**Calculated maximum gap near the Fermi level and maximum atomic spin moment of antimony-doped crystals**

Below are calculated values for 7 antimony-doped crystals. The table gives the maximum gap near the Fermi level and maximum atomic spin moment, computed with AM05 in VASP. The crystal structures were relaxed beforehand with another method, r2SCAN.

```
crystal     crystal structure                      defect  max. gap near the Fermi level (eV)  max. spin moment of an atom (μB)
NaTi2BiO6                  R3  Sb-doped, cell of 40 atoms                                2.54                               0.2
MgCN2                    R-3m  Sb-doped, cell of 64 atoms                                2.45                               0.3
Mg2SiO4                 P-3m1  Sb-doped, cell of 42 atoms                                2.37                               0.2
Al2SiGeO7                  Cm  Sb-doped, cell of 44 atoms                                1.77                               0.2
MgSe                 wurtzite  Sb-doped, cell of 48 atoms                                1.53                               0.3
MoBiF6                    R-3  Sb-doped, cell of 32 atoms                                1.37                               2.5
Mg2AlAgTe4              I-42m  Sb-doped, cell of 40 atoms                                1.28                               0.2
```

Here the maximum atomic spin moment and the maximum gap near the Fermi level seem unrelated. Neither tracks the other in a clear way. The 3 crystals that contain oxygen have a mean maximum gap near the Fermi level of 2.23 eV. The others have a mean of 1.66 eV.